### Crystals of space group P6_3/mmc: volume per atom, density and density of states near the Fermi level

For this comparison I took 7 crystals of space group P6_3/mmc and calculated their volume per atom, density and density of states near the Fermi level with r2SCAN, using VASP. The mean atomic mass is not a result of the calculations. I read it off the formula.

```
crystal  volume per atom (Å³)  density (g/cm³)  DOS within 0.2 eV of the Fermi level (states/eV per atom)  mean atomic mass (u)
TiSn                   26.954            5.131                                                       0.43                  83.3
V3Ge                   13.542            6.912                                                       0.82                  56.4
YMgGe                  21.515            4.781                                                       0.46                  61.9
ScBC                    8.989            4.173                                                       0.12                  22.6
Al3Rh                  15.154            5.036                                                       0.17                  46.0
ScCd3                  21.146            7.503                                                       0.55                  95.5
Cr3Ge                  12.026            7.892                                                       0.75                  57.2
```

Crystals with a larger volume per atom mostly turn out to have a higher mean atomic mass as well. The tendency does not hold for Al3Rh compared with Cr3Ge. Although the volume per atom of Al3Rh is larger (15.154 Å³ against 12.026 Å³), its mean atomic mass, 46.0 u, is lower than the 57.2 u of Cr3Ge. The volumes per atom range from 8.989 Å³ for ScBC up to 26.954 Å³ for TiSn. YMgGe and ScCd3 have almost the same volume per atom, 21.515 Å³ and 21.146 Å³, but clearly different mean atomic masses: 61.9 u and 95.5 u.